## Volume per atom and density in a set of crystals of space group Cmcm that contain silicon

We used MACE 0.3.16 with MACE-MPA-0 to calculate the volume per atom and density of 13 crystals of space group Cmcm that contain silicon. The table shows what came out. The mean atomic mass in the table is not a calculated result, since it follows directly from the formula.

```
crystal    mean atomic mass (u)  volume per atom (Å³)  density (g/cm³)
SiO2                         20                18.084            1.839
Si3Ge                        39                21.060            3.092
YAlSi                        48                19.563            4.074
ZrSi2                        49                16.705            4.884
LaMnSi2                      63                19.048            5.449
HfSi2                        78                16.120            8.057
Au2SiP2                      97                19.898            8.078
CePtSi2                      98                18.978            8.561
Hf3Ni2Si3                    92                15.264           10.023
YRe2SiB                     100                16.245           10.226
WSiGe                        95                14.352           10.975
WSiSn                       110                16.309           11.222
Pt3Si2                      128                15.266           13.954
```

Most of the time, the crystals whose density is higher are the ones whose volume per atom is smaller. This does not hold for Au2SiP2 and SiO2, though: the density of Au2SiP2 is higher (8.078 g/cm³ compared with 1.839 g/cm³), yet its volume per atom is larger than that of SiO2 (19.898 Å³ compared with 18.084 Å³). The higher density of Au2SiP2 comes from its heavier atoms. Its mean atomic mass is 97 u, while that of SiO2 is 20 u. This more than makes up for the larger volume per atom of Au2SiP2, because density is mass per atom divided by volume per atom.